Calculated values of density, band gap and mean nearest-neighbour distance for 13 crystals that contain iodine follow. Method: PBE+D3(BJ), program: VASP.

| crystal | structure | density (g/cm³) | band gap (eV) | mean nearest-neighbour distance (Å) |
|---|---|---|---|---|
| CsPbI3 | cubic perovskite | 4.790 | 1.34 | 3.4101 |
| AgI | P6_3mc | 6.267 | 1.45 | 2.8757 |
| BiSI | Pnma | 6.821 | 1.73 | 2.8213 |
| CaMgPI | R3m | 3.588 | 1.83 | 2.7947 |
| CdHgI2Br2 | Pmm2 | 5.493 | 1.42 | 2.7199 |
| InSbI3Cl3 | P3 | 4.370 | 1.96 | 2.7196 |
| ZrSnP2I2 | Pm | 5.286 | 0.00 | 2.6993 |
| W4As3Te2I3 | Pm | 9.641 | 0.00 | 2.6330 |
| Hg3AsSe4I | P6_3mc | 7.220 | 1.15 | 2.5975 |
| WPI | P6_3mc | 9.479 | 0.00 | 2.5543 |
| CuIrAs2I2 | P2_1/c | 8.576 | 0.00 | 2.5457 |
| CdB2I8 | P-3m1 | 4.292 | 0.62 | 2.3152 |
| AsIF4 | P4/nmm | 3.636 | 0.00 | 1.9859 |

Where the mean nearest-neighbour distance is larger, the band gap is usually larger too. CsPbI3 and InSbI3Cl3 go against this: CsPbI3 has the larger mean nearest-neighbour distance (3.4101 Å against 2.7196 Å), yet its band gap is smaller, 1.34 eV against 1.96 eV. ZrSnP2I2 and CdB2I8 also go against the tendency. The mean nearest-neighbour distance of ZrSnP2I2 is larger, 2.6993 Å compared with 2.3152 Å, while the band gap of ZrSnP2I2 is smaller, 0.00 eV compared with 0.62 eV for CdB2I8. CsPbI3 has the largest mean nearest-neighbour distance in the table, 3.4101 Å, and AsIF4 the smallest, 1.9859 Å.